Below are PBE+D3 values of band gaps for 11 crystals that contain selenium, obtained with GPAW 26.7.0. The underlying crystal structures were obtained by relaxation with PBEsol. The mean atomic mass requires no calculation beyond the formula.

```
crystal          structure  mean atomic mass (u)  band gap (eV)
MgSe           zinc blende                  51.6            2.6
Zn4Be2Se3S3             Cm                  51.1            2.3
Zn4Be2Te3Se3            Cm                  74.9            1.4
Cu8SeSO2             F-43m                  54.3            1.2
Zn4Be2Te2Se3S           Cm                  67.0            1.1
Zn2TeSe                R3m                  84.3            0.7
Cd3TeSeS                Cm                  96.0            0.5
Ag3AsSe3               R3c                  90.8            0.5
Al2GaInSe6              R3                  71.2            0.2
InBiSe                P3m1                 134.3            0.0
Hg4TeSeS2               Cm                 134.1            0.0
```

A larger band gap tends to go with a lower mean atomic mass. The trend does not hold for Zn4Be2Te3Se3 and Zn4Be2Te2Se3S: with a larger band gap (1.4 eV against 1.1 eV), Zn4Be2Te3Se3 has a higher mean atomic mass (74.9 u against 67.0 u).

The trend also fails for Zn2TeSe versus Al2GaInSe6, where the larger band gap of Zn2TeSe (0.7 eV vs. 0.2 eV) is accompanied by a higher mean atomic mass (84.3 u vs. 71.2 u). The 3 crystals that contain beryllium have a mean band gap of 1.6 eV, against 0.7 eV for the rest.